A table of Young's modulus, Poisson's ratio and minimum optical phonon frequency for crystals that contain hafnium

The table below gives the Young's modulus, Poisson's ratio and minimum optical phonon frequency for 20 crystals that contain hafnium. All numbers come from PET-OMAD-S calculations run in UPET.

```
crystal,structure,Young's modulus (GPa),Poisson's ratio,min. optical phonon at Γ (cm⁻¹)
HfH2,I4/mmm,86,0.4068,1101.45
HfSe2,P2_1/c,96,0.2307,58.06
ZrHfAu4,C2/m,107,0.3870,75.68
Hf3Pd5,P4/mmm,131,0.3635,53.88
HfNb3C4,P-43m,156,0.3654,127.12
Hf2Be2AlSb,P-6m2,158,0.2641,122.90
HfTi3Si8,Pmm2,235,0.2048,98.35
Zr3Hf3SiC2N3,Cm,297,0.2555,103.64
Hf3InN4,Pm-3m,326,0.2629,137.57
Hf6C5,C2/m,344,0.2101,134.30
Zr2Hf2TiN5,I4mm,361,0.2558,94.02
Hf5Nb2N7,C2/m,366,0.2615,94.45
Zr3Hf4N7,R-3m,368,0.2590,67.09
ZrHfTi2N4,Cmmm,382,0.2597,116.05
Hf3Ti5N8,Pmmm,388,0.2519,111.97
HfMoN2,P-3m1,390,0.2713,133.70
Hf2Ta2CN3,P-6m2,392,0.2684,82.87
HfNbC2,P4/mmm,397,0.2395,178.19
HfTaV2N4,P3m1,397,0.2750,50.68
HfTa3C4,I4/mmm,404,0.2672,113.73
```

The table spans values of the Poisson's ratio from 0.2048 to 0.4068. The top value is found for HfH2. The bottom value is found for HfTi3Si8. I could not find a clear trend between the Young's modulus and the Poisson's ratio in this table. A similar Young's modulus does not mean a similar Poisson's ratio. HfNb3C4 and Hf2Be2AlSb show this with a Young's modulus of 156 GPa and 158 GPa, but a Poisson's ratio of 0.3654 and 0.2641.